For 12 point defects in crystals that contain carbon, the table gives density of states near the Fermi level and maximum shift of a host atom. Everything in it was computed with PBE in VASP.

```
crystal     crystal structure                                              defect  DOS within 0.4 eV of the Fermi level (states/eV per atom)  max. shift of a host atom (Å)
V3CN2                   P-3m1           V vacancy (next to 6 N), cell of 23 atoms                                                      0.653                          0.111
ZrNbCN                 P4/mmm                         C vacancy, cell of 31 atoms                                                      0.393                          0.133
BaHfCCl                   R3m                  Cl-on-C antisite, cell of 28 atoms                                                      0.379                          0.360
TiTa2C3                 P-3m1          C vacancy (next to 6 Ta), cell of 23 atoms                                                      0.333                          0.040
ZrHf4C5                  R-3m          Hf vacancy (site 1 of 2), cell of 29 atoms                                                      0.324                          0.129
Zr2HfCN2                 Immm                         C vacancy, cell of 29 atoms                                                      0.286                          0.095
Nb3W2C2N3                P3m1           W vacancy (site 1 of 2), cell of 39 atoms                                                      0.274                          0.171
Zr2CN                   P-3m1  Zr vacancy (next to 3 C and 3 N), cell of 35 atoms                                                      0.253                          0.168
GeSn3C2                  P3m1                   Cu interstitial, cell of 25 atoms                                                      0.225                          0.744
Si5Ge2SnC4                 Cm          Si vacancy (site 1 of 5), cell of 23 atoms                                                      0.161                          0.885
SiGe4C5                    Cm                   Ge interstitial, cell of 31 atoms                                                      0.132                          1.970
Si2Ge3C                  P3m1    C-on-Si antisite (site 1 of 2), cell of 24 atoms                                                      0.126                          0.292
```

The Ge interstitial in SiGe4C5 has the largest maximum shift of a host atom in the table (1.970 Å), and the C vacancy in TiTa2C3 has the smallest maximum shift of a host atom (0.040 Å). The density of states near the Fermi level and the maximum shift of a host atom tend to move in opposite directions here. Where the density of states near the Fermi level is higher, the maximum shift of a host atom is usually smaller. A case that breaks the pattern is the C vacancy in ZrNbCN. Its density of states near the Fermi level is higher than that of the C vacancy in Zr2HfCN2 (0.393 states/eV per atom vs. 0.286 states/eV per atom), and still its maximum shift of a host atom is larger, 0.133 Å against 0.095 Å for the C vacancy in Zr2HfCN2. The mean maximum shift of a host atom is 1.049 Å among the 3 crystals that contain silicon and 0.217 Å among the remaining ones.